Films that contain cadmium: calculated surface energy, band gap and work function

For 18 films that contain cadmium, the surface energy, band gap and work function given below were calculated with PBEsol using Quantum ESPRESSO.

```
crystal            crystal structure    film  surface energy (J/m²)  band gap (eV)  work function (eV)
CdCoTe2(11-20)                   R3m   6.4 Å                   0.28          0.000               4.952
Be2Cd3TeS4(100)                I-4m2   5.8 Å                   0.41          0.000               4.149
CdGeAsP(11-20)                   R3m   6.2 Å                   0.54          0.000               5.104
CdNiHg2Pb2(11-20)               R-3m   9.3 Å                   0.55          0.000               4.107
AlCd(10-10)                     R-3m   5.1 Å                   0.56          0.000               4.026
Li3Cd(110)                     Fm-3m   7.0 Å                   0.68          0.000               3.494
CdCoAs(100)                   P4/nmm   8.0 Å                   0.71          0.000               4.434
CaCd(110)                  CsCl type  16.0 Å                   0.71          0.000               3.240
CdS(110)                   rock salt   9.5 Å                   0.74          0.000               4.989
Cd3Pd(111)                Cu3Au type   7.2 Å                   0.77          0.000               4.423
LiCdAg2(110)                 Heusler   4.6 Å                   0.81          0.000               3.759
Al4Cd(10-11)                    R-3m   7.5 Å                   0.85          0.000               4.164
Al5Cd2(100)                   I4/mmm   7.4 Å                   0.88          0.000               4.044
CdAg(110)                  CsCl type  11.7 Å                   0.91          0.000               4.537
Cd2Au3(001)                     C2/m  14.2 Å                   0.96          0.000               4.479
ZnCdNiSn(11-20)                 P3m1   6.3 Å                   0.97          0.000               4.453
CdAg3(100)                      Pnnm  10.0 Å                   1.01          0.000               4.481
Ti4AlCdC2(11-20)               P-6m2   7.6 Å                   2.47          0.000               3.406
```

Ti4AlCdC2(11-20) has the highest surface energy in the table, 2.47 J/m², and CdCoTe2(11-20) the lowest, 0.28 J/m². Sorting the crystals by surface energy gives no clear pattern in their work function. Of the crystals listed, 4 contain aluminium. Their mean surface energy is 1.19 J/m², compared with 0.72 J/m² for the others.